# Point defects in crystals that contain oxygen and their maximum gap near the Fermi level, maximum shift of a host atom and outward shift of the neighbours

I ran 14 point defects in crystals that contain oxygen through VASP at the r2SCAN level. The table gives their maximum gap near the Fermi level, maximum shift of a host atom and outward shift of the neighbours.

| crystal | crystal structure | defect | max. gap near the Fermi level (eV) | max. shift of a host atom (Å) | mean outward shift of neighbours (Å) |
|---|---|---|---|---|---|
| Mg2ZnO3 | P-3m1 | Zn vacancy, cell of 23 atoms | 4.18 | 0.098 | 0.082 |
| Al3InO6 | R3 | Al vacancy (site 2 of 3), cell of 39 atoms | 3.54 | 0.307 | 0.205 |
| Na2MgC2O6 | R-3 | Mg vacancy, cell of 43 atoms | 5.25 | 0.240 | 0.225 |
| SrCaTi2O6 | I-42m | Ca vacancy, cell of 39 atoms | 2.41 | 0.233 | 0.181 |
| CaSiO3 | P-1 | O vacancy (site 1 of 9), cell of 29 atoms | 4.83 | 0.299 | −0.262 |
| Y2TeO2 | I4/mmm | O vacancy, cell of 24 atoms | 0.81 | 0.036 | 0.029 |
| TiSiO4 | C2/m | O vacancy (next to 3 Si), cell of 35 atoms | 3.08 | 1.123 | 0.226 |
| MgZnO2 | R-3m | Zn-on-Mg antisite, cell of 28 atoms | 2.98 | 0.028 | 0.028 |
| LuScAlInO6 | R3 | Al-on-Sc antisite, cell of 40 atoms | 3.99 | 0.173 | −0.134 |
| YTaO4 | P2/c | Y vacancy, cell of 23 atoms | 3.01 | 0.288 | 0.149 |
| NaSbO2 | C2/c | Sb vacancy, cell of 31 atoms | 2.36 | 1.236 | 0.581 |
| MoPO5 | P4/n | P vacancy, cell of 27 atoms | 2.97 | 0.197 | 0.195 |
| GeSn3O8 | Immm | Ge-on-Sn antisite (site 2 of 2), cell of 24 atoms | 1.36 | 0.124 | −0.096 |
| Sc2AsPO8 | I-4m2 | As-on-Sc antisite (site 2 of 2), cell of 36 atoms | 3.61 | 0.175 | 0.034 |

Of all these crystals, the Mg vacancy in Na2MgC2O6 has the largest maximum gap near the Fermi level and the O vacancy in Y2TeO2 the smallest. The values are 5.25 eV and 0.81 eV. In this set, maximum shift of a host atom and maximum gap near the Fermi level look unrelated.